Crystals that contain zinc and their band gap, bulk modulus and volume per atom

The band gap, bulk modulus and volume per atom in this table came from rev-vdW-DF2 calculations run in CP2K 2026.2, one for each of the 10 crystals that contain zinc.

| crystal | structure | band gap (eV) | bulk modulus (GPa) | volume per atom (Å³) |
|---|---|---|---|---|
| ZnSnS2 | R3m | 0.95 | 28.2 | 25.3 |
| ZnCd3Te4 | P3m1 | 0.43 | 38.9 | 34.5 |
| Sc2ZnPd | Heusler | 0.00 | 98.0 | 18.1 |
| Hf2ZnPd | Heusler | 0.00 | 136.3 | 18.1 |
| Zr2ZnPd | Heusler | 0.00 | 125.6 | 18.7 |
| Mg2ZnAg | Heusler | 0.00 | 56.6 | 18.2 |
| Zn3CdS4 | P-43m | 1.55 | 67.0 | 21.4 |
| ZnCd3Se3S | R3m | 0.56 | 51.8 | 27.0 |
| Zn2SeS | P-4m2 | 1.32 | 65.2 | 21.7 |
| ZnTe | zinc blende | 0.94 | 45.0 | 29.5 |

We grouped together the 3 crystals that contain palladium. Their volume per atom averaged 18.3 Å³, while the other crystals averaged 25.4 Å³. When we lined up bulk modulus against volume per atom, the crystals with a higher bulk modulus mostly had a smaller volume per atom, though not in every case. An exception we marked was Zn3CdS4. Its bulk modulus of 67.0 GPa was higher than the 56.6 GPa of Mg2ZnAg, but its volume per atom of 21.4 Å³ came out larger than the 18.2 Å³ of Mg2ZnAg.